# Point defects in crystals that contain silicon: maximum atomic spin moment and maximum gap near the Fermi level

The table gives maximum atomic spin moment and maximum gap near the Fermi level for 14 point defects in crystals that contain silicon, calculated with LDA in GPAW. The crystal structures were relaxed beforehand with PBE.

```
crystal    crystal structure                                      defect  max. spin moment of an atom (μB)  max. gap near the Fermi level (eV)
Si3N4                  I-43d                  In-doped, cell of 28 atoms                             0.041                                3.60
Si                     I-43m                  Ga-doped, cell of 46 atoms                             0.065                                1.06
LuScSi2O7                 C2            F interstitial, cell of 34 atoms                             0.080                                4.52
SiO2                  P6_322                  Ga-doped, cell of 36 atoms                             0.098                                5.02
Ca2SiCO6                 R32                                      25% Na                             0.127                                3.61
SiGeO4                   I-4                   B-doped, cell of 30 atoms                             0.142                                4.07
ZrSi5N8                  I-4            N interstitial, cell of 29 atoms                             0.147                                1.64
Si5GeN8                  I-4                   C-doped, cell of 28 atoms                             0.225                                2.21
HfTiSi2O8               Cmmm            F interstitial, cell of 25 atoms                             0.229                                1.36
Ge2SiN4                I-42d                Si vacancy, cell of 27 atoms                             0.254                                1.68
Si3Ge3N8                  R3                Si vacancy, cell of 27 atoms                             0.259                                2.01
Si3GeO8                   C2                                     12.5% N                             0.300                                3.63
Si2GeO6                   C2                                     4.17% N                             0.302                                3.07
ZrHfSi2O8              I-4m2  Si vacancy (site 2 of 2), cell of 35 atoms                             0.500                                3.73
```

The maximum atomic spin moment is largest for the Si vacancy in ZrHfSi2O8 and smallest for In-doped Si3N4. No clear link between maximum atomic spin moment and maximum gap near the Fermi level appears here.